# Table of formation energy, mean nearest-neighbour distance and band gap for crystals that contain zinc

The formation energy, mean nearest-neighbour distance and band gap given here for 9 crystals that contain zinc are calculated values, obtained with PBE in VASP 6.6.1.

| crystal | structure | formation energy (eV/atom) | mean nearest-neighbour distance (Å) | band gap (eV) |
|---|---|---|---|---|
| CaZnCu4O6 | Pmm2 | -1.074 | 1.9607 | 0.00 |
| Ti2ZnCdSe2C2 | Pmm2 | -0.145 | 2.1650 | 0.00 |
| Mg2Zn | P-6m2 | -0.006 | 2.9222 | 0.00 |
| ZnHg4Se5 | I-4m2 | -0.291 | 2.6522 | 0.00 |
| Mg6Zn5In | Imm2 | -0.027 | 2.7428 | 0.00 |
| ZnIr2C2 | I4/mmm | 0.648 | 2.2018 | 0.00 |
| Zn2CdSe3 | Cc | -0.672 | 2.5130 | 0.86 |
| Mg3Zn5O8 | Pm | -1.880 | 1.9691 | 1.53 |
| Mg3ZnO4 | P-3m1 | -2.364 | 2.0298 | 2.33 |

With 0.648 eV/atom, the formation energy of ZnIr2C2 is the highest in the table. That of Mg3ZnO4, -2.364 eV/atom, is the lowest. Crystals with a larger band gap tend to have a lower formation energy. The tendency is not followed by Zn2CdSe3 and CaZnCu4O6. Although the band gap of Zn2CdSe3 is larger (0.86 eV against 0.00 eV), its formation energy is higher than that of CaZnCu4O6 (-0.672 eV/atom against -1.074 eV/atom). The 3 crystals that contain oxygen have a mean formation energy of -1.773 eV/atom, against -0.082 eV/atom for the remaining ones.